Band gaps for a set of crystals of three elements

For 9 crystals of three elements, the band gaps were calculated with revTPSS using VASP. The results are collected in the following table. The crystal structures were relaxed beforehand with PBE. The column for mean atomic mass requires no calculation of the kind described above. It is determined by the formula.

\begin{tabular}{lrrr}
\hline
crystal & structure & mean atomic mass (u) & band gap (eV) \\
\hline
LiAlO2 & P4\_12\_12 & 16.48 & 4.6 \\
HfTiO4 & Pmn2\_1 & 48.39 & 3.5 \\
YInN2 & R-3m & 57.94 & 1.4 \\
NaBiS2 & Fdd2 & 74.02 & 1.3 \\
B4Sb3P & P-43m & 54.94 & 0.7 \\
RePC & Pmm2 & 76.40 & 0.0 \\
Al4CuPt & P4/mmm & 61.09 & 0.0 \\
Si3Ge3Sn4 & Imm2 & 77.70 & 0.0 \\
Hf2TiN3 & P-3m1 & 74.48 & 0.0 \\
\hline
\end{tabular}

There is a general tendency for the band gap to be smaller in crystals whose mean atomic mass is higher. The tendency does not hold for YInN2 and B4Sb3P. Although the mean atomic mass of YInN2 is higher (57.94 u, compared with 54.94 u), its band gap of 1.4 eV is larger than the 0.7 eV of B4Sb3P.